# Boron vacancies: computed defect formation energy and outward shift of the neighbours

Below you find the defect formation energy and outward shift of the neighbours for 7 boron vacancies. The numbers are calculated values. We used r2SCAN in GPAW.

| crystal | crystal structure | defect | defect formation energy (eV) | mean outward shift of neighbours (Å) |
|---|---|---|---|---|
| GaB2As3 | Imm2 | B vacancy, cell of 29 atoms | 2.0 | −0.04 |
| B | R-3m | B vacancy (6-fold site), cell of 47 atoms | 4.6 | −0.02 |
| B12BiSb2As3P6 | Pm | B vacancy (site 4 of 9), cell of 23 atoms | 1.4 | −0.01 |
| B3AsP2 | Pmm2 | B vacancy (site 3 of 4), cell of 23 atoms | 3.2 | 0.04 |
| GaB5As6 | Pmm2 | B vacancy (site 3 of 3), cell of 23 atoms | 2.3 | 0.06 |
| ZrB2 | P6/mmm | B vacancy, cell of 23 atoms | 3.9 | 0.07 |
| YSc3B8 | P6/mmm | B vacancy (site 2 of 2), cell of 23 atoms | 2.9 | 0.24 |

Knowing the outward shift of the neighbours of a crystal in this table does not tell you much about its defect formation energy. Of all crystals here, the B vacancy in YSc3B8 has the largest outward shift of the neighbours: 0.24 Å. The B vacancy in GaB2As3 has the smallest outward shift of the neighbours: −0.04 Å.

A note on the defects: they carry no charge, and their energies assume atoms are exchanged with the pure elements.